This table holds calculated densities for 6 crystals of space group Aea2. The method was r2SCAN+D3(BJ), run in GPAW. The mean atomic mass is not a calculated result. It follows directly from the formula.

```
crystal  mean atomic mass (u)  density (g/cm³)
SO2                        21              2.1
SI                         79              4.0
TeI                       127              5.6
SeO2                       37              3.8
SeI                       103              4.9
TeO2                       53              6.2
```

The highest density belongs to TeO2, with 6.2 g/cm³. The lowest density belongs to SO2, with 2.1 g/cm³. Here mean atomic mass and density mostly rise together. A higher mean atomic mass usually comes with a higher density. Compare SeI and TeO2. SeI has the higher mean atomic mass, 103 u against 53 u. But its density, 4.9 g/cm³, is lower than the 6.2 g/cm³ of TeO2. SeI has the heavier atoms, yet it is the less dense of the two. The reason is space. Its volume per atom is 34.7 Å³, against 14.2 Å³ for TeO2. Density is mean atomic mass over volume per atom, so this settles it. The series SO2 2.1 g/cm³, SeO2 3.8 g/cm³, TeO2 6.2 g/cm³ changes one element at a time, down a single group. The density grows steadily along it.